Calculated maximum gap near the Fermi level and defect formation energy across point defects in crystals that contain selenium

We computed maximum gap near the Fermi level and defect formation energy with optB88-vdW in CP2K for 11 point defects in crystals that contain selenium, and the table gives the results.

| crystal | crystal structure | defect | max. gap near the Fermi level (eV) | defect formation energy (eV) |
|---|---|---|---|---|
| Sb2TeSe2 | R3m | Sb vacancy (next to 6 Se), cell of 34 atoms | 0.451 | 2.09 |
| PtSn3Se8 | P2/m | Se vacancy (site 3 of 4), cell of 23 atoms | 0.334 | 1.07 |
| Sb4Te2Se3S | Cm | Se vacancy (site 3 of 3), cell of 29 atoms | 0.512 | 1.50 |
| Pb4TeSe3 | Cmmm | Se vacancy (site 2 of 2), cell of 31 atoms | 0.245 | 2.44 |
| W2Te2SeS | P3m1 | H interstitial, cell of 25 atoms | 0.459 | 0.92 |
| Zn2SeS | R3m | Se-on-S antisite (site 2 of 2), cell of 32 atoms | 1.230 | 0.54 |
| WMoSe4 | P-6m2 | Mo vacancy, −1.6% biaxial strain in the (0001) plane, cell of 23 atoms | 0.316 | 4.61 |
| GeSnSe2 | Pmc2_1 | Ge-on-Sn antisite, cell of 32 atoms | 0.824 | 0.33 |
| GeSb2Te2Se2 | R3m | Sb vacancy (next to 6 Se), cell of 27 atoms | 0.329 | 1.40 |
| BaSe3 | P-42_1m | Se vacancy (6-fold site), cell of 31 atoms | 0.735 | 0.94 |
| Pb3Se2S | Immm | S interstitial, cell of 31 atoms | 0.500 | 0.84 |

Of all entries, the Mo vacancy in WMoSe4 has the highest defect formation energy, at 4.61 eV, and the Ge-on-Sn antisite in GeSnSe2 the lowest, at 0.33 eV. If you compare crystals two at a time, the one with the higher defect formation energy mostly has the smaller maximum gap near the Fermi level. The tendency does not hold for the Sb vacancy in Sb2TeSe2 compared with the Sb vacancy in GeSb2Te2Se2. Although the defect formation energy of the Sb vacancy in Sb2TeSe2 is higher, at 2.09 eV against 1.40 eV, its maximum gap near the Fermi level of 0.451 eV is larger than the 0.329 eV of the Sb vacancy in GeSb2Te2Se2. The defects are neutral, and their energies are for atoms exchanged with the pure elements.